Let's look at 12 crystals of space group P6/mmm. We use VASP with PBEsol to calculate their elastic constant C11, minimum optical phonon frequency and entropy at 298 K, and the table sums them up.

```
crystal  C11 (GPa)  min. optical phonon at Γ (cm⁻¹)  entropy at 298 K (J/(K·mol of atoms))
LaHg2       138.29                            46.56                                   53.0
SrPd5       184.98                            64.34                                   39.5
BaPd5       165.94                            58.92                                   41.2
TaAl2       186.40                           111.04                                   29.1
LuB2        448.30                           362.41                                   16.6
CaPt5       284.79                            52.42                                   41.4
TiB2        676.00                           525.60                                    9.0
Ti          205.90                           138.11                                   30.1
YZn5        157.73                            61.86                                   37.4
YCu5        185.85                            52.19                                   34.7
ScB2        512.37                           427.54                                   11.1
LaCu2       118.54                           120.36                                   42.3
```

Of all these crystals, LaCu2 shows the lowest elastic constant C11 at 118.54 GPa, while TiB2 reaches 676.00 GPa, the highest elastic constant C11 here. If we compare any two crystals, the one with the higher entropy at 298 K most often has the lower elastic constant C11.

Take CaPt5 and YZn5. The entropy at 298 K of CaPt5 is higher, 41.4 J/(K·mol of atoms) against 37.4 J/(K·mol of atoms), but its elastic constant C11, 284.79 GPa, is higher than that of YZn5, 157.73 GPa. Averaging the elastic constant C11 over the 3 crystals that contain boron gives 545.56 GPa. Over the remaining crystals it gives 180.94 GPa.